Calculated surface energy, work function and density of states near the Fermi level of films with (001) faces that contain carbon

We calculated the surface energy, work function and density of states near the Fermi level of 7 films with (001) faces that contain carbon with r2SCAN, using VASP, and collected the results in the table below.

| crystal | crystal structure | film | surface energy (J/m²) | work function (eV) | DOS within 0.2 eV of the Fermi level (states/eV per atom) |
|---|---|---|---|---|---|
| ScC(001) | rock salt | 13.9 Å | 1.4 | 4.4 | 0.75 |
| VC(001) | rock salt | 4.1 Å | 1.5 | 3.9 | 0.48 |
| Ta4NbC4(001) | I4/m | 4.4 Å | 2.1 | 3.4 | 0.47 |
| GeC(001) | rock salt | 15.2 Å | 0.8 | 4.6 | 0.38 |
| LaC2(001) | I4/mmm | 16.3 Å | 0.9 | 3.9 | 0.37 |
| TaC(001) | rock salt | 4.4 Å | 1.8 | 3.1 | 0.33 |
| ZrC(001) | rock salt | 11.7 Å | 1.7 | 4.1 | 0.14 |

Ordering the crystals by rising surface energy puts them roughly in order of falling work function. ZrC(001) and LaC2(001) go against this. ZrC(001) has the higher surface energy (1.7 J/m² against 0.9 J/m²), yet its work function is larger (4.1 eV against 3.9 eV).